Point defects in crystals that contain magnesium and their outward shift of the neighbours and maximum shift of a host atom

For 10 point defects in crystals that contain magnesium, we calculated the outward shift of the neighbours and maximum shift of a host atom with PET-OMat-S, running UPET. Here is what came out.

\begin{tabular}{lrrrr}
\hline
crystal & crystal structure & defect & mean outward shift of neighbours (Å) & max. shift of a host atom (Å) \\
\hline
MgI2 & – & Mg-on-I antisite, sheet, cell of 36 atoms & 0.218 & 0.218 \\
MgBe3O4 & Cm & Mg-on-Be antisite (site 3 of 3), cell of 32 atoms & 0.182 & 0.219 \\
CaMgH4 & P2\_1/m & Ca-on-Mg antisite, cell of 24 atoms & 0.177 & 0.468 \\
Mg2Cd4Se3S3 & P-3m1 & Mg vacancy, cell of 35 atoms & 0.168 & 0.238 \\
MgAl2Ga2CdO8 & Imm2 & Mg-on-Al antisite, cell of 28 atoms & 0.127 & 0.187 \\
Mg3Zn5S8 & Pm & Zn vacancy (site 5 of 5), cell of 31 atoms & 0.068 & 0.210 \\
LiMg7 & P-6m2 & Mg-on-Li antisite, +0.5\% biaxial strain in the (0001) plane, cell of 48 atoms & 0.016 & 0.020 \\
MgZn2O3 & P3m1 & Mg-on-Zn antisite (site 1 of 2), +0.75\% biaxial strain in the (0001) plane, cell of 24 atoms & -0.017 & 0.031 \\
MgNi3C & Pm-3m & C vacancy, cell of 34 atoms & -0.078 & 0.098 \\
MgHgS2 & R3m & Mg-on-Hg antisite, cell of 28 atoms & -0.111 & 0.112 \\
\hline
\end{tabular}

The maximum shift of a host atom ranges from 0.020 Å for the Mg-on-Li antisite in LiMg7 up to 0.468 Å for the Ca-on-Mg antisite in CaMgH4. Where the maximum shift of a host atom is larger, the outward shift of the neighbours is usually larger too. A case that breaks the pattern is the Mg-on-Hg antisite in MgHgS2 next to the Mg-on-Li antisite in LiMg7. Its maximum shift of a host atom is larger, 0.112 Å compared with 0.020 Å, and still its outward shift of the neighbours is smaller, −0.111 Å compared with 0.016 Å. A further exception is the Ca-on-Mg antisite in CaMgH4 compared with the Mg-on-I antisite in MgI2. Although the maximum shift of a host atom of the Ca-on-Mg antisite in CaMgH4 is larger (0.468 Å versus 0.218 Å), its outward shift of the neighbours is smaller (0.177 Å versus 0.218 Å).